# Single layers: effective electron mass and ionisation energy

We look at the effective electron mass and ionisation energy of 12 single layers. The numbers are calculated, not measured. The method is LDA, and the program is VASP. Before these calculations, all structures had been relaxed with PBE+D3(BJ).

```
crystal    electron mass (mₑ)  ionisation energy (eV)
CuTe2Cl                  1.57                   5.281
As2Se3                   0.94                   5.446
ZrSnSe3S                 0.55                   6.176
AlAgCl4                  0.42                   6.609
Zr2PtSnS8                0.40                   6.494
GaS                      0.21                   6.493
GaInSeS                  0.19                   6.042
InSe                     0.17                   6.222
GaSe                     0.15                   6.075
As4Se3S3                 0.14                   5.529
BiSbTe3                  0.09                   5.353
Bi3SbTe6                 0.09                   5.465
```

The ionisation energy is highest for AlAgCl4 (6.609 eV). It is lowest for CuTe2Cl (5.281 eV). For these crystals, the ionisation energy and the effective electron mass appear unrelated.